### Maximum zone-centre phonon frequency without LO shift, density and formation energy of crystals that contain bismuth: calculated values

The table lists the maximum zone-centre phonon frequency without LO shift, density and formation energy of 12 crystals that contain bismuth, which I calculated with PET-OMat-S in UPET 0.3.1. Only the mean atomic mass is not a calculated quantity here, since it follows from the formula.

| crystal | mean atomic mass (u) | max. phonon at Γ, no LO shift (cm⁻¹) | density (g/cm³) | formation energy (eV/atom) |
|---|---|---|---|---|
| YMgBiSb (P4/nmm) | 110.99 | 229.14 | 6.81 | -0.543 |
| LaNi2SiBi (I4mm) | 98.67 | 332.83 | 8.40 | -0.542 |
| ZrCoBi (half-Heusler) | 119.71 | 211.06 | 9.87 | -0.417 |
| AlNiPdBi (Pmn2_1) | 100.27 | 278.38 | 9.54 | -0.326 |
| ZnBiS (Pnma) | 102.14 | 289.61 | 6.12 | -0.233 |
| PbBi2Te4 (I-4m2) | 162.22 | 108.82 | 7.24 | -0.159 |
| Pb2BiAsS6 (C2/m) | 89.07 | 264.00 | 5.91 | -0.120 |
| GeBi2Te2Se2 (I-4m2) | 129.10 | 139.92 | 6.78 | -0.105 |
| Ni2BiAs (P-6m2) | 100.32 | 257.36 | 9.76 | -0.077 |
| InGeBiTe4 (I-4m2) | 129.55 | 148.87 | 6.48 | -0.072 |
| CaFeCoBi2 (I-4m2) | 114.56 | 205.40 | 8.27 | 0.068 |
| NbFeBi (half-Heusler) | 119.24 | 243.12 | 10.51 | 0.080 |

LaNi2SiBi has the highest maximum zone-centre phonon frequency without LO shift in the table (332.83 cm⁻¹), and PbBi2Te4 has the lowest maximum zone-centre phonon frequency without LO shift (108.82 cm⁻¹). The mean atomic mass and the maximum zone-centre phonon frequency without LO shift tend to run against each other: a higher mean atomic mass mostly comes with a lower maximum zone-centre phonon frequency without LO shift. An exception to this tendency: ZnBiS has a mean atomic mass of 102.14 u, above the 89.07 u of Pb2BiAsS6, but its maximum zone-centre phonon frequency without LO shift (289.61 cm⁻¹) is higher than that of Pb2BiAsS6 (264.00 cm⁻¹). Split by whether they contain tellurium, the crystals give mean maximum zone-centre phonon frequencies without LO shift of 132.54 cm⁻¹ (the 3 that do) and 256.77 cm⁻¹ (the rest).